# Table: degree of spin polarisation near the Fermi level and minimum optical phonon frequency of crystals that contain cobalt

Below: degree of spin polarisation near the Fermi level and minimum optical phonon frequency for 8 crystals that contain cobalt, as calculated with PBEsol in VASP.

<table>
<tr><th>crystal</th><th>degree of spin polarisation (%)</th><th>min. optical phonon at Γ (cm⁻¹)</th></tr>
<tr><td>CoCuPdPt (Pmmm)</td><td>71.9</td><td>122.7</td></tr>
<tr><td>AlCoNi (half-Heusler)</td><td>70.5</td><td>226.0</td></tr>
<tr><td>Co3Cu (P-6m2)</td><td>65.0</td><td>92.0</td></tr>
<tr><td>CoPt (P4/mmm)</td><td>61.9</td><td>162.3</td></tr>
<tr><td>MnCo2 (cubic Laves)</td><td>55.7</td><td>145.9</td></tr>
<tr><td>Co2PtSi3 (P4/mmm)</td><td>41.3</td><td>-38.3</td></tr>
<tr><td>V2MnCo (P4/mmm)</td><td>40.0</td><td>182.9</td></tr>
<tr><td>Co2Rh (CdI2 type)</td><td>27.4</td><td>111.8</td></tr>
</table>

Across these crystals, the minimum optical phonon frequency showed no clear dependence on the degree of spin polarisation near the Fermi level. The highest degree of spin polarisation near the Fermi level in the table was found for CoCuPdPt, at 71.9 %. The lowest degree of spin polarisation near the Fermi level was that of Co2Rh, at 27.4 %. Imaginary phonon frequencies were entered in the table as negative numbers. Any such entry showed that the structure was not stable in this form.